**Crystals that contain nitrogen and their calculated minimum direct gap and mean nearest-neighbour distance**

The table summarizes the minimum direct gap and mean nearest-neighbour distance computed for 8 crystals that contain nitrogen, using the AM05 method as implemented in VASP 6.6.1. Unlike the other quantities, the mean atomic mass is fixed by the chemical formula and requires no calculation.

| crystal | structure | minimum direct gap (eV) | mean atomic mass (u) | mean nearest-neighbour distance (Å) |
|---|---|---|---|---|
| GaIn4N5 | R-3m | 0.357 | 59.90 | 2.270 |
| YSc2InN4 | Cmmm | 0.692 | 43.71 | 2.299 |
| Sc3InN4 | R-3m | 1.573 | 38.21 | 2.246 |
| AlGa4N5 | I-4m2 | 2.196 | 37.59 | 1.930 |
| MgMoN2 | P6_3/mmc | 1.649 | 37.07 | 2.115 |
| YScAl2N4 | P4/mmm | 0.357 | 30.48 | 2.136 |
| SiGeN2O | Cm | 3.927 | 28.95 | 1.702 |
| B3PN2 | I-4m2 | 1.444 | 15.24 | 1.668 |

A larger mean nearest-neighbour distance is generally accompanied by a higher mean atomic mass, although the trend is not strict. This tendency is not followed by YScAl2N4 and AlGa4N5. Although the mean nearest-neighbour distance of YScAl2N4 is larger (2.136 Å against 1.930 Å), its mean atomic mass of 30.48 u is lower than the 37.59 u of AlGa4N5. GaIn4N5 and Sc3InN4 have nearly the same mean nearest-neighbour distance (2.270 Å and 2.246 Å) but clearly different mean atomic masses (59.90 u and 38.21 u).